For 15 films that contain calcium we computed the band gap, mean nearest-neighbour distance, surface energy and ionisation energy at the PBE level in Quantum ESPRESSO 7.5. The results are given in the following table.

<table>
<tr><th>crystal</th><th>crystal structure</th><th>film</th><th>band gap (eV)</th><th>mean nearest-neighbour distance (Å)</th><th>surface energy (J/m²)</th><th>ionisation energy (eV)</th></tr>
<tr><td>Ca2Zn2SeS3(11-20)</td><td>P3m1</td><td>4.2 Å</td><td>2.7</td><td>2.43</td><td>0.2</td><td>5.581</td></tr>
<tr><td>CaZrSb2(11-20)</td><td>R-3m</td><td>4.2 Å</td><td>0.9</td><td>2.90</td><td>0.6</td><td>4.571</td></tr>
<tr><td>CaCN2(11-20)</td><td>R-3m</td><td>9.3 Å</td><td>2.8</td><td>1.53</td><td>0.6</td><td>4.347</td></tr>
<tr><td>CaZrO3(100)</td><td>Pnma</td><td>8.7 Å</td><td>3.7</td><td>2.09</td><td>1.2</td><td>6.010</td></tr>
<tr><td>Ca4ZnO5(110)</td><td>I4/m</td><td>5.3 Å</td><td>1.7</td><td>2.15</td><td>1.1</td><td>3.200</td></tr>
<tr><td>Ca2NF(11-20)</td><td>R-3m</td><td>5.3 Å</td><td>0.4</td><td>2.32</td><td>1.3</td><td>2.798</td></tr>
<tr><td>Ca2PbF6(10-10)</td><td>P-3m1</td><td>3.5 Å</td><td>4.1</td><td>2.25</td><td>0.4</td><td>7.582</td></tr>
<tr><td>CaF2(010)</td><td>Pnma</td><td>5.5 Å</td><td>6.8</td><td>2.22</td><td>0.5</td><td>8.535</td></tr>
<tr><td>CaMnO3(100)</td><td>Pnma</td><td>5.4 Å</td><td>0.9</td><td>1.90</td><td>0.8</td><td>5.159</td></tr>
<tr><td>Ca3BN3(110)</td><td>P4/mmm</td><td>5.1 Å</td><td>0.9</td><td>1.88</td><td>0.6</td><td>2.922</td></tr>
<tr><td>CaSe(001)</td><td>rock salt</td><td>8.9 Å</td><td>2.3</td><td>2.94</td><td>0.4</td><td>4.783</td></tr>
<tr><td>Ca2PI(11-20)</td><td>R-3m</td><td>12.9 Å</td><td>1.5</td><td>2.91</td><td>0.7</td><td>3.900</td></tr>
<tr><td>CaCd2As2(11-20)</td><td>P-3m1</td><td>8.9 Å</td><td>0.4</td><td>2.77</td><td>0.6</td><td>4.255</td></tr>
<tr><td>CaSO4(110)</td><td>F-43m</td><td>6.0 Å</td><td>5.1</td><td>1.61</td><td>0.2</td><td>7.404</td></tr>
<tr><td>CaCdAsCl(11-20)</td><td>P-6m2</td><td>4.7 Å</td><td>2.0</td><td>2.63</td><td>0.1</td><td>4.744</td></tr>
</table>

For the ionisation energy, the range runs from 2.798 eV for Ca2NF(11-20) up to 8.535 eV for CaF2(010). On the whole, the band gap goes up with the ionisation energy: where the ionisation energy is higher, the band gap is mostly larger too. For CaMnO3(100) against CaCN2(11-20) it works the other way: the higher ionisation energy belongs to CaMnO3(100) (5.159 eV against 4.347 eV), but the band gap of CaMnO3(100) is smaller (0.9 eV against 2.8 eV).